### Crystals that contain bismuth: shear modulus, mean nearest-neighbour distance, formation energy and transverse speed of sound

We calculated the shear modulus, mean nearest-neighbour distance, formation energy and transverse speed of sound for 16 crystals that contain bismuth, using r2SCAN in the unnamed code, and collected the results in the table that follows.

```json
[
  {"crystal": "ScAlBi2O6 (P-6m2)", "shear modulus (GPa)": 48.6, "mean nearest-neighbour distance (Å)": 2.05, "formation energy (eV/atom)": -2.25, "transverse speed of sound (km/s)": 2.619},
  {"crystal": "Li2NbBiO6 (R-3)", "shear modulus (GPa)": 84.5, "mean nearest-neighbour distance (Å)": 1.97, "formation energy (eV/atom)": -2.04, "transverse speed of sound (km/s)": 3.716},
  {"crystal": "SrBiSbO6 (P312)", "shear modulus (GPa)": 43.2, "mean nearest-neighbour distance (Å)": 2.07, "formation energy (eV/atom)": -1.78, "transverse speed of sound (km/s)": 2.638},
  {"crystal": "Mg2Bi3SbO12 (Cmm2)", "shear modulus (GPa)": 77.6, "mean nearest-neighbour distance (Å)": 2.04, "formation energy (eV/atom)": -1.52, "transverse speed of sound (km/s)": 3.238},
  {"crystal": "KBiO2 (R-3m)", "shear modulus (GPa)": 40.7, "mean nearest-neighbour distance (Å)": 2.52, "formation energy (eV/atom)": -1.37, "transverse speed of sound (km/s)": 2.469},
  {"crystal": "La4Pt4BiSb3 (P-43m)", "shear modulus (GPa)": 29.7, "mean nearest-neighbour distance (Å)": 2.95, "formation energy (eV/atom)": -1.26, "transverse speed of sound (km/s)": 1.741},
  {"crystal": "Y4Bi3Sb (Pm-3m)", "shear modulus (GPa)": 37.4, "mean nearest-neighbour distance (Å)": 3.15, "formation energy (eV/atom)": -1.21, "transverse speed of sound (km/s)": 2.254},
  {"crystal": "Y3ScPt4Bi4 (P-43m)", "shear modulus (GPa)": 46.7, "mean nearest-neighbour distance (Å)": 2.85, "formation energy (eV/atom)": -1.14, "transverse speed of sound (km/s)": 2.072},
  {"crystal": "Ba2SrCaLi4Bi4 (C2/m)", "shear modulus (GPa)": 23.8, "mean nearest-neighbour distance (Å)": 3.06, "formation energy (eV/atom)": -1.01, "transverse speed of sound (km/s)": 2.031},
  {"crystal": "Li2In4Bi2SeS3 (C2)", "shear modulus (GPa)": 15.8, "mean nearest-neighbour distance (Å)": 2.57, "formation energy (eV/atom)": -0.68, "transverse speed of sound (km/s)": 1.729},
  {"crystal": "Li2In4Bi2Se3S (C2)", "shear modulus (GPa)": 15.5, "mean nearest-neighbour distance (Å)": 2.60, "formation energy (eV/atom)": -0.67, "transverse speed of sound (km/s)": 1.683},
  {"crystal": "Mg3Bi2 (P-3m1)", "shear modulus (GPa)": 16.9, "mean nearest-neighbour distance (Å)": 2.96, "formation energy (eV/atom)": -0.31, "transverse speed of sound (km/s)": 1.703},
  {"crystal": "Al2InBiAs2 (P3m1)", "shear modulus (GPa)": 25.4, "mean nearest-neighbour distance (Å)": 2.57, "formation energy (eV/atom)": -0.28, "transverse speed of sound (km/s)": 2.186},
  {"crystal": "Nb6BiSb (Pm-3)", "shear modulus (GPa)": 78.5, "mean nearest-neighbour distance (Å)": 2.71, "formation energy (eV/atom)": -0.21, "transverse speed of sound (km/s)": 2.829},
  {"crystal": "AlGa3Bi3P (Pmm2)", "shear modulus (GPa)": 28.9, "mean nearest-neighbour distance (Å)": 2.62, "formation energy (eV/atom)": -0.09, "transverse speed of sound (km/s)": 2.117},
  {"crystal": "BiSb7 (R3m)", "shear modulus (GPa)": 21.1, "mean nearest-neighbour distance (Å)": 2.93, "formation energy (eV/atom)": 0.00, "transverse speed of sound (km/s)": 1.765}
]
```

Li2NbBiO6 comes out with the highest transverse speed of sound in the table, 3.716 km/s, while Li2In4Bi2Se3S has the lowest, 1.683 km/s. There is a tendency here: where the transverse speed of sound is higher, the shear modulus is usually higher too. The tendency does not hold for every pair. Y4Bi3Sb has the higher transverse speed of sound (2.254 km/s against 2.072 km/s for Y3ScPt4Bi4), yet its shear modulus of 37.4 GPa is lower than that of Y3ScPt4Bi4, at 46.7 GPa. The 5 crystals that contain oxygen have a mean transverse speed of sound of 2.936 km/s, while the others average 2.010 km/s.